## Distance to the site's neighbours and change in volume per atom: values for point defects in crystals that contain molybdenum

The table below gives the distance to the site's neighbours and change in volume per atom of 13 point defects in crystals that contain molybdenum, all calculated with MACE-MPA-0+D3(BJ) in MACE.

| crystal | crystal structure | defect | mean distance to neighbours (Å) | change in volume (%) |
|---|---|---|---|---|
| Mo4Se7S | R3m | N-doped, cell of 24 atoms | 2.005 | -1.676 |
| W3MoSe8 | Pmm2 | S-doped, cell of 24 atoms | 2.448 | -0.769 |
| WMoSeS3 | P3m1 | 8.33% P | 2.408 | -0.548 |
| MoTeS | P6_3mc | P-doped, cell of 24 atoms | 2.405 | -0.247 |
| WMoSe4 | P-6m2 | Fe-doped, cell of 24 atoms | 2.412 | -0.146 |
| Mo2SeS3 | P-6m2 | Fe-doped, cell of 36 atoms | 2.353 | -0.107 |
| WMoSe3S | P3m1 | 25% Nb | 2.574 | 0.233 |
| W2Mo2Te3Se5 | P3m1 | Nb-doped, cell of 36 atoms | 2.671 | 0.320 |
| WMo3Se2S6 | P3m1 | Br-doped, cell of 36 atoms | 2.620 | 0.691 |
| WMoTe2Se2 | P3m1 | Nb-doped, cell of 24 atoms | 2.678 | 0.712 |
| Mo4SeS7 | P3m1 | 3.57% Br | 2.627 | 1.565 |
| WMo2Si6 | C222 | 16.7% Al | 2.624 | 1.709 |
| MoS2 | P6_3/mmc | Sb-doped, cell of 24 atoms | 2.526 | 2.775 |

A larger change in volume per atom generally goes with a larger distance to the site's neighbours in this table, with some exceptions. The tendency does not hold for Sb-doped MoS2 and Nb-doped W2Mo2Te3Se5. With a change in volume per atom of 2.775 %, Sb-doped MoS2 exceeds Nb-doped W2Mo2Te3Se5 (0.320 %), while its distance to the site's neighbours of 2.526 Å is smaller than the 2.671 Å of Nb-doped W2Mo2Te3Se5. The 8 crystals that contain tungsten have a mean distance to the site's neighbours of 2.554 Å, against 2.383 Å for the others. The distance to the site's neighbours is largest for Nb-doped WMoTe2Se2 and smallest for N-doped Mo4Se7S, the two values being 2.678 Å and 2.005 Å.